Density and lattice parameter a across crystals of space group P-4m2 that contain sulfur

The table lists the density and lattice parameter a of 9 crystals of space group P-4m2 that contain sulfur, calculated with MACE-MPA-0 in MACE 0.3.16. The mean atomic mass is not a calculated result but follows directly from the chemical formula.

```
crystal  mean atomic mass (u)  density (g/cm³)   a (Å)
Hg2TeS                  140.2             7.27  4.4717
ZrHf3S8                  73.6             5.91  4.3879
YTaS4                    66.3             5.34  4.3746
Hg2SeS                  128.1             7.31  4.3355
Hf3TiS8                  70.0             5.83  4.3302
Cd2SeS                   84.0             4.94  4.3109
MgPbS2                   73.9             4.19  4.2307
Zn2SeS                   60.4             4.58  3.9518
CdCuS2                   60.0             4.59  3.9414
```

Among the crystals listed, Hg2TeS has the largest lattice parameter a (4.4717 Å) and CdCuS2 the smallest (3.9414 Å). A higher density is, for the most part, accompanied by a larger lattice parameter a. The tendency does not hold for Hg2SeS compared with ZrHf3S8. Although the density of Hg2SeS is higher, 7.31 g/cm³ as opposed to 5.91 g/cm³, its lattice parameter a of 4.3355 Å is smaller than the 4.3879 Å of ZrHf3S8. A further exception concerns CdCuS2 and MgPbS2. CdCuS2 has the higher density (4.59 g/cm³ against 4.19 g/cm³), yet its lattice parameter a (3.9414 Å) is smaller than that of MgPbS2 (4.2307 Å). In the series Zn2SeS 3.9518 Å, Cd2SeS 4.3109 Å, Hg2SeS 4.3355 Å, where one element moves down its group, the lattice parameter a rises at each step.